### Table of calculated density and mean nearest-neighbour distance for crystals of space group C2/m that contain oxygen

Listed below are 18 crystals of space group C2/m that contain oxygen together with their density and mean nearest-neighbour distance. Each value is the result of a SevenNet-0 calculation performed in SevenNet.

| crystal | density (g/cm³) | mean nearest-neighbour distance (Å) |
|---|---|---|
| Sr4RhSbO8 | 5.59 | 2.1460 |
| La2GaAg3O6 | 6.19 | 2.1375 |
| Hf3SnO8 | 8.52 | 2.0936 |
| Mg2Bi2O7 | 5.60 | 2.0542 |
| Y4SiO8 | 4.64 | 2.0436 |
| Hf2TiNbO8 | 7.13 | 2.0383 |
| TiTa2NbO8 | 7.36 | 2.0272 |
| LaTa3O9 | 7.32 | 2.0171 |
| BaTi2O5 | 4.94 | 1.9948 |
| Y2Ti2O7 | 3.84 | 1.9193 |
| InAsOF5 | 4.25 | 1.8840 |
| V2Zn2O7 | 4.11 | 1.8047 |
| Mg2As2O7 | 3.81 | 1.7782 |
| Ba2CuP2O8 | 4.05 | 1.7566 |
| In2Si2O7 | 4.83 | 1.7323 |
| Mg2P2O7 | 3.06 | 1.6359 |
| SnCO4 | 3.84 | 1.5251 |
| NaLi3H8Cl4O4 | 1.74 | 1.4573 |

In general, the mean nearest-neighbour distance is larger where the density is higher, with some exceptions. Not every pair follows the trend, however. TiTa2NbO8 has a higher density than Sr4RhSbO8, with 7.36 g/cm³ compared with 5.59 g/cm³, but its mean nearest-neighbour distance of 2.0272 Å is smaller than the 2.1460 Å of Sr4RhSbO8. The largest mean nearest-neighbour distance in the table belongs to Sr4RhSbO8 (2.1460 Å), the smallest to NaLi3H8Cl4O4 (1.4573 Å).